Here are 17 crystals that contain sulfur, each with its maximum zone-centre phonon frequency without LO shift, minimum optical phonon frequency and mean nearest-neighbour distance as calculated by PET-OMat-S. The calculations were run in UPET.

| crystal | structure | max. phonon at Γ, no LO shift (cm⁻¹) | min. optical phonon at Γ (cm⁻¹) | mean nearest-neighbour distance (Å) |
|---|---|---|---|---|
| InAu2BS4 | I-4 | 576.1 | -31.2 | 2.1673 |
| CoSO4 | Cmcm | 1152.0 | 120.8 | 1.5788 |
| Li12Ga4SO11 | Amm2 | 675.0 | -69.7 | 1.9270 |
| Mn3RuS8 | R-3 | 402.4 | 176.9 | 2.2654 |
| La2SO2 | P-3m1 | 395.1 | 98.4 | 2.5482 |
| BeCu2S2 | I4/mmm | 297.2 | -338.3 | 2.4872 |
| Pb5Se4S | R-3m | 196.0 | 24.8 | 3.0793 |
| Ta2SN | Amm2 | 654.0 | -35.5 | 2.1758 |
| CuSbS2 | R3m | 297.9 | 26.7 | 2.3814 |
| ZnSiCS | R3m | 663.7 | 137.1 | 2.0477 |
| MnCrS4 | Cmmm | 341.4 | -160.4 | 2.3144 |
| Mg2Sn3SeS4 | Imm2 | 280.6 | -84.8 | 2.7256 |
| HfTiPb2S6 | Amm2 | 389.5 | -29.2 | 2.4288 |
| PbS | NiAs type | 234.2 | -63.9 | 3.0200 |
| NaCu3Ru2S6 | C2/m | 425.3 | -30.8 | 2.2308 |
| Cd2Hg2Te2SeS | Pmm2 | 238.9 | 20.2 | 2.7040 |
| HfTi3S8 | I-42m | 401.0 | -97.3 | 2.3780 |

There is no evident pattern connecting the maximum zone-centre phonon frequency without LO shift with the minimum optical phonon frequency among these crystals. The 3 crystals that contain copper have a mean minimum optical phonon frequency of -114.1 cm⁻¹, while the rest average 0.4 cm⁻¹. The table gives the phonon frequencies of the structure. Where a frequency appears with a minus sign, it is in fact imaginary, and the structure in this form is unstable.